**Electron affinity and band gap of films with (11-20) faces: calculated values**

The table below lists the electron affinity and band gap of 13 films with (11-20) faces. All values were calculated with PBE in GPAW 26.7.0.

```
crystal            crystal structure                    film  electron affinity (eV)  band gap (eV)
Si2GeSn(11-20)                  P3m1        10.3 Å, H-capped                    3.52           1.07
MgCdTe2(11-20)                  P3m1                   7.0 Å                    3.52           2.11
CaMg2Bi2(11-20)                P-3m1                   7.2 Å                    3.81           0.44
ZnSiN2(11-20)                    R3m                   7.7 Å                    4.31           1.21
NaYS2(11-20)                    R-3m                   8.0 Å                    2.57           2.48
HgCdTe2(11-20)                     –  7 Å, Te at the surface                    4.08           1.03
MgZnO2(11-20)                   P3m1                   6.6 Å                    3.60           2.22
Al2SbP(11-20)                    R3m                   8.3 Å                    4.18           0.95
Zn2SeS(11-20)                      –   8 Å, S at the surface                    3.89           2.15
Al2GaSb2As(11-20)               P3m1                   6.4 Å                    4.76           0.20
AlInSbP(11-20)                  P3m1                   6.5 Å                    4.32           0.81
ZnCdSe2(11-20)                  P3m1                   8.4 Å                    4.12           1.72
InCuO2(11-20)                   R-3m                  10.1 Å                    4.40           0.21
```

Among the crystals in the table, Al2GaSb2As(11-20) has the largest electron affinity, at 4.76 eV, and NaYS2(11-20) has the smallest electron affinity, at 2.57 eV. A larger band gap is, for the most part, accompanied by a smaller electron affinity. ZnSiN2(11-20) and CaMg2Bi2(11-20) do not follow the tendency. The band gap is 1.21 eV for ZnSiN2(11-20) and 0.44 eV for CaMg2Bi2(11-20), so larger for ZnSiN2(11-20), while the electron affinity of ZnSiN2(11-20) (4.31 eV) is larger than that of CaMg2Bi2(11-20) (3.81 eV). Among the crystals in the table, 3 contain antimony. Their mean electron affinity is 4.42 eV, compared with 3.78 eV for the remainder.